## Crystals of four elements: longitudinal speed of sound, Debye temperature, mean nearest-neighbour distance and Poisson's ratio

The following table gives the longitudinal speed of sound, Debye temperature, mean nearest-neighbour distance and Poisson's ratio for 19 crystals of four elements. Every entry is the result of a PET-OMat-S+D3(BJ) calculation performed with UPET 0.3.1.

| crystal | structure | longitudinal speed of sound (km/s) | elastic Debye temperature (K) | mean nearest-neighbour distance (Å) | Poisson's ratio |
|---|---|---|---|---|---|
| ZrHfSi2S2 | Imma | 6.40 | 510 | 2.577 | 0.1957 |
| Li2TaSbO6 | R3 | 6.68 | 613 | 1.966 | 0.2019 |
| LuY2Ni3Sb3 | P3m1 | 4.95 | 355 | 2.684 | 0.2298 |
| Co2SbAsS2 | P2_1 | 6.08 | 479 | 2.308 | 0.2346 |
| Sc2AlIn2N5 | R3m | 7.63 | 658 | 2.217 | 0.2409 |
| Ga4InAs2P3 | P1 | 5.12 | 342 | 2.399 | 0.2635 |
| K4MgNi3F12 | Im-3m | 6.05 | 478 | 2.179 | 0.2677 |
| Ti2NiPtSi2 | Pmc2_1 | 6.30 | 487 | 2.402 | 0.2760 |
| Mg2GeSnN4 | Pc | 6.90 | 537 | 1.967 | 0.2835 |
| ZnIn4CdSe8 | C2 | 3.20 | 192 | 2.569 | 0.2864 |
| Al2In4As3P3 | Cm | 4.81 | 296 | 2.472 | 0.2913 |
| Cd2GeSnP4 | P1 | 4.66 | 286 | 2.399 | 0.3042 |
| Mg2SiPbP4 | I-4 | 5.29 | 324 | 2.360 | 0.3105 |
| Cd3HgTe3S | R3m | 2.94 | 152 | 2.666 | 0.3406 |
| Mg5Zn3Te2Se6 | P1 | 4.13 | 224 | 2.516 | 0.3496 |
| ZnCd3Se3S | Amm2 | 3.78 | 202 | 2.525 | 0.3560 |
| Mg4Te2SeS | Pm | 4.17 | 208 | 2.556 | 0.3719 |
| Hg3TeSeS | P3m1 | 2.82 | 136 | 2.662 | 0.3754 |
| GaInCu2O4 | R-3m | 5.46 | 353 | 1.910 | 0.3757 |

The Poisson's ratio ranges from 0.1957 for ZrHfSi2S2 to 0.3757 for GaInCu2O4. By and large, Poisson's ratio and Debye temperature run against each other in this table. Consider GaInCu2O4 and ZnIn4CdSe8. The Poisson's ratio is 0.3757 for GaInCu2O4 and 0.2864 for ZnIn4CdSe8, so GaInCu2O4 has the higher Poisson's ratio. Its Debye temperature, however, is higher: 353 K, as against 192 K. A further exception concerns Mg2GeSnN4 and LuY2Ni3Sb3: Mg2GeSnN4 has the higher Poisson's ratio (0.2835 against 0.2298), yet its Debye temperature of 537 K is higher than the 355 K of LuY2Ni3Sb3. Although the Poisson's ratio of Mg2GeSnN4 (0.2835) is close to that of ZnIn4CdSe8 (0.2864), their Debye temperatures differ markedly, at 537 K and 192 K. The 4 crystals that contain tellurium have a mean Poisson's ratio of 0.3594, the others one of 0.2745.